Computed effective electron mass and band gap of crystals of three elements

This table gives calculated values of the effective electron mass and band gap for 14 crystals of three elements. The calculations used SCAN and were carried out in GPAW 26.7.0. The calculations rest on crystal structures obtained beforehand by relaxation with r2SCAN. Unlike the other quantities, the mean atomic mass is determined by the formula alone and was not calculated.

| crystal | structure | electron mass (mₑ) | mean atomic mass (u) | band gap (eV) |
|---|---|---|---|---|
| LuGaO3 | P6_3/mmc | 0.32 | 59 | 2.8 |
| Na3InF6 | Fm-3m | 0.58 | 30 | 5.6 |
| Na3GaF6 | Fm-3m | 0.56 | 25 | 6.4 |
| Al8As5P3 | Amm2 | 0.31 | 43 | 1.7 |
| YGaN2 | P3m1 | 0.15 | 47 | 1.2 |
| ZnCdSe2 | P3m1 | 0.10 | 84 | 1.1 |
| KBrO3 | R3m | 0.66 | 33 | 4.1 |
| SiSn3O8 | Immm | 0.25 | 43 | 2.2 |
| Cs2GeH6 | Fm-3m | 0.42 | 38 | 1.9 |
| Al6AsP5 | C222 | 0.32 | 33 | 1.8 |
| LaTaO4 | Cmmm | 0.79 | 64 | 2.8 |
| KTaO3 | cubic perovskite | 0.42 | 54 | 2.6 |
| LuYO3 | P6_3/mmc | 0.40 | 62 | 3.5 |
| SnPbO3 | cubic perovskite | 0.27 | 75 | 2.2 |

Of all the entries, LaTaO4 shows the largest effective electron mass (0.79 mₑ), while ZnCdSe2 shows the smallest effective electron mass (0.10 mₑ). A larger band gap is, for the most part, accompanied by a larger effective electron mass.

A counterexample is provided by LuGaO3 and Cs2GeH6. With a band gap of 2.8 eV, LuGaO3 exceeds the 1.9 eV of Cs2GeH6 in this respect, yet its effective electron mass is smaller: 0.32 mₑ, as opposed to 0.42 mₑ for Cs2GeH6. Another exception concerns Na3GaF6, whose band gap of 6.4 eV is larger than the 2.8 eV of LaTaO4, while its effective electron mass of 0.56 mₑ is nonetheless smaller than the 0.79 mₑ of LaTaO4.